# Calculated density and volume per atom for crystals of space group P4/mmm

The values in the following table are the density and volume per atom of 13 crystals of space group P4/mmm. I obtained them from PBEsol calculations carried out in VASP. Unlike the other columns, the mean atomic mass comes from the formula and not from any calculation.

| crystal | density (g/cm³) | volume per atom (Å³) | mean atomic mass (u) |
|---|---|---|---|
| CaTe3 | 5.539 | 31.7 | 106 |
| MgCd4Ag5 | 9.326 | 18.0 | 101 |
| Al4CuAg | 4.459 | 17.3 | 47 |
| SnPbSO2 | 7.684 | 16.9 | 78 |
| NiAgPdSn | 10.691 | 15.2 | 98 |
| Ti3Pd5 | 9.335 | 15.0 | 84 |
| ScSn2BiO6 | 6.967 | 14.0 | 59 |
| BaSn3Pb2O9 | 8.498 | 13.7 | 70 |
| CsGaRu2O6 | 6.429 | 12.9 | 50 |
| Zn2SO | 5.742 | 12.9 | 45 |
| YSc2AlO6 | 3.968 | 12.6 | 30 |
| TaCo6Mo | 11.574 | 11.3 | 79 |
| MgTiAl2O6 | 3.963 | 9.3 | 22 |

Of the crystals listed, CaTe3 has the largest volume per atom, 31.7 Å³, and MgTiAl2O6 the smallest, 9.3 Å³. On the whole, the mean atomic mass is higher where the volume per atom is larger.

Compare Al4CuAg and TaCo6Mo. Although the volume per atom of Al4CuAg (17.3 Å³) is larger than that of TaCo6Mo (11.3 Å³), the mean atomic mass of Al4CuAg (47 u) is lower than that of TaCo6Mo (79 u). A mean volume per atom of 13.2 Å³ for the 7 crystals that contain oxygen stands against a mean of 18.1 Å³ for all others.